We ran PET-MAD-S 1.6 calculations in UPET for 15 crystals of space group I4/mmm that contain oxygen. The table shows the resulting mean nearest-neighbour distance and density. The column for mean atomic mass comes from the formula alone.

```json
[
  {"crystal": "Sr2ZrO4", "mean nearest-neighbour distance (Å)": 2.1700, "mean atomic mass (u)": 47.21, "density (g/cm³)": 5.1},
  {"crystal": "NaAgO", "mean nearest-neighbour distance (Å)": 2.1453, "mean atomic mass (u)": 48.95, "density (g/cm³)": 4.8},
  {"crystal": "Zr2N2O", "mean nearest-neighbour distance (Å)": 2.0442, "mean atomic mass (u)": 45.29, "density (g/cm³)": 4.2},
  {"crystal": "SrO2", "mean nearest-neighbour distance (Å)": 1.8644, "mean atomic mass (u)": 39.87, "density (g/cm³)": 4.7},
  {"crystal": "Bi2SeO2", "mean nearest-neighbour distance (Å)": 2.5134, "mean atomic mass (u)": 105.79, "density (g/cm³)": 9.5},
  {"crystal": "CsAgO", "mean nearest-neighbour distance (Å)": 2.3608, "mean atomic mass (u)": 85.59, "density (g/cm³)": 5.2},
  {"crystal": "ZnAl2O4", "mean nearest-neighbour distance (Å)": 1.7620, "mean atomic mass (u)": 26.19, "density (g/cm³)": 4.2},
  {"crystal": "La2YO2", "mean nearest-neighbour distance (Å)": 2.6974, "mean atomic mass (u)": 79.74, "density (g/cm³)": 4.7},
  {"crystal": "W2S5O", "mean nearest-neighbour distance (Å)": 2.1747, "mean atomic mass (u)": 68.00, "density (g/cm³)": 4.9},
  {"crystal": "Ba2Zn3As2O2", "mean nearest-neighbour distance (Å)": 2.4351, "mean atomic mass (u)": 72.52, "density (g/cm³)": 6.3},
  {"crystal": "Nb2O5", "mean nearest-neighbour distance (Å)": 1.9066, "mean atomic mass (u)": 37.97, "density (g/cm³)": 3.4},
  {"crystal": "Ba4BiSb2AsO12", "mean nearest-neighbour distance (Å)": 2.1782, "mean atomic mass (u)": 63.44, "density (g/cm³)": 7.1},
  {"crystal": "Ca4As2O", "mean nearest-neighbour distance (Å)": 2.5649, "mean atomic mass (u)": 46.59, "density (g/cm³)": 3.4},
  {"crystal": "Ba2SnO4", "mean nearest-neighbour distance (Å)": 2.2326, "mean atomic mass (u)": 65.34, "density (g/cm³)": 6.6},
  {"crystal": "Sr2TiO4", "mean nearest-neighbour distance (Å)": 2.1130, "mean atomic mass (u)": 41.01, "density (g/cm³)": 5.0}
]
```

The largest mean nearest-neighbour distance in the table belongs to La2YO2, at 2.6974 Å. The smallest belongs to ZnAl2O4, at 1.7620 Å. The mean nearest-neighbour distance tends to follow the mean atomic mass. Higher values of one mostly come with higher values of the other. The tendency does not hold for W2S5O compared with Ca4As2O. W2S5O has the higher mean atomic mass, 68.00 u against 46.59 u. Its mean nearest-neighbour distance of 2.1747 Å is still smaller than the 2.5649 Å of Ca4As2O.